**Point defects in crystals that contain lithium: outward shift of the neighbours, defect formation energy and maximum shift of a host atom**

The outward shift of the neighbours, defect formation energy and maximum shift of a host atom tabulated here were calculated for 6 point defects in crystals that contain lithium. The calculations used PET-MAD-S 1.6 and were run in UPET.

| crystal | crystal structure | defect | mean outward shift of neighbours (Å) | defect formation energy (eV) | max. shift of a host atom (Å) |
|---|---|---|---|---|---|
| Li3Ga2 | R-3m | Ga vacancy, cell of 34 atoms | −0.145 | 1.29 | 2.20 |
| LiScSn | half-Heusler | Sn-on-Sc antisite, cell of 24 atoms | −0.117 | 1.65 | 0.12 |
| LiGaAg2 | Heusler | Ga vacancy, cell of 31 atoms | −0.060 | 1.28 | 0.06 |
| LiRh | WC type | Rh vacancy, cell of 35 atoms | −0.007 | 1.35 | 0.04 |
| LiZn2Au | Heusler | Au-on-Li antisite, cell of 32 atoms | 0.002 | 0.60 | 0.07 |
| LiMg3Ag4 | Im-3m | Ag-on-Mg antisite, cell of 32 atoms | 0.012 | 0.49 | 0.03 |

Crystals with a larger outward shift of the neighbours tend, on the whole, to have a smaller maximum shift of a host atom. One departure from the trend involves the Au-on-Li antisite in LiZn2Au and the Ga vacancy in LiGaAg2. The outward shift of the neighbours is 0.002 Å for the Au-on-Li antisite in LiZn2Au and −0.060 Å for the Ga vacancy in LiGaAg2, whereas the maximum shift of a host atom is 0.07 Å and 0.06 Å respectively, so the maximum shift of a host atom of the Au-on-Li antisite in LiZn2Au is larger despite its larger outward shift of the neighbours. At 2.20 Å, the maximum shift of a host atom of the Ga vacancy in Li3Ga2 exceeds that of every other entry, and at 0.03 Å, the maximum shift of a host atom of the Ag-on-Mg antisite in LiMg3Ag4 is below all the rest.

The defects are neutral, and their energies are for atoms exchanged with the pure elements.